Ionisation energy, electron affinity and band gap of single layers

We calculated the ionisation energy, electron affinity and band gap of 8 single layers. The method was LDA. The calculations ran in SIESTA. The crystal structures were relaxed beforehand with PBEsol.

```
crystal     ionisation energy (eV)  electron affinity (eV)  band gap (eV)
Sb2S3                          5.5                     4.4           1.06
Pt3SnSe8                       5.8                     4.9           0.95
HfS2                           7.1                     6.1           0.93
Sb2Se3                         5.4                     4.6           0.78
Sb2Te3                         5.0                     4.2           0.77
Bi2Sb2Te5S                     5.2                     4.5           0.66
ScBiTe3                        4.7                     4.1           0.58
Sb2As2Te5S                     4.7                     4.3           0.40
```

As a rule, a larger band gap goes with a higher ionisation energy in this table. The tendency does not hold for Sb2S3 and HfS2. The band gap of Sb2S3 is 1.06 eV, that of HfS2 is 0.93 eV. The ionisation energy of Sb2S3 is 5.5 eV, that of HfS2 is 7.1 eV, so it is lower for Sb2S3. 4 crystals in the table contain tellurium. Their mean band gap is 0.60 eV. The mean for the others is 0.93 eV. The largest band gap in the table belongs to Sb2S3, at 1.06 eV. The smallest belongs to Sb2As2Te5S, at 0.40 eV.